## Crystals that contain carbon: minimum optical phonon frequency and formation energy

For 14 crystals that contain carbon, I calculated the minimum optical phonon frequency and formation energy with PET-OMAD-S, using UPET. The values are collected below.

| crystal | structure | min. optical phonon at Γ (cm⁻¹) | formation energy (eV/atom) |
|---|---|---|---|
| CdSe2C2 | Pc | 80.0 | 0.845 |
| In2H2C | I-4m2 | -294.6 | 0.719 |
| ZrMoSnC | Pmm2 | 38.6 | 0.700 |
| Ge2PbC | P-6m2 | 33.6 | 0.664 |
| Si5C | P3m1 | 94.1 | 0.237 |
| NaLiC2 | C2 | 57.8 | 0.212 |
| Si4Ge3SnC2 | Cm | 86.8 | 0.211 |
| KTeCN | Pbcm | 42.3 | -0.124 |
| NbW2CN2 | P3m1 | 103.0 | -0.574 |
| TiTaC2 | R-3m | 184.2 | -0.882 |
| Nb2VCN2 | P3m1 | 103.4 | -0.970 |
| Hf2TaC2N | P3m1 | 99.4 | -1.205 |
| Ti3Nb2CN4 | R3m | 112.1 | -1.469 |
| Zr2Ti2CN3 | R3m | 124.9 | -1.687 |

The minimum optical phonon frequency and the formation energy broadly move in opposite directions. Crystals with a higher minimum optical phonon frequency mostly have a lower formation energy. One departure from the trend: CdSe2C2 has a higher minimum optical phonon frequency than Ge2PbC (80.0 cm⁻¹ versus 33.6 cm⁻¹), while its formation energy is higher (0.845 eV/atom versus 0.664 eV/atom).

At the upper end of the formation energy values is CdSe2C2 with 0.845 eV/atom. At the lower end is Zr2Ti2CN3 with -1.687 eV/atom. Of the crystals listed, 3 contain titanium. Their mean formation energy is -1.346 eV/atom, while the others have a mean of 0.065 eV/atom. Please keep in mind that imaginary phonon frequencies are listed here as negative numbers. Where such a value appears, the structure is not stable in this form. These results say nothing about whether all the crystals can be made, and a number of them are purely hypothetical.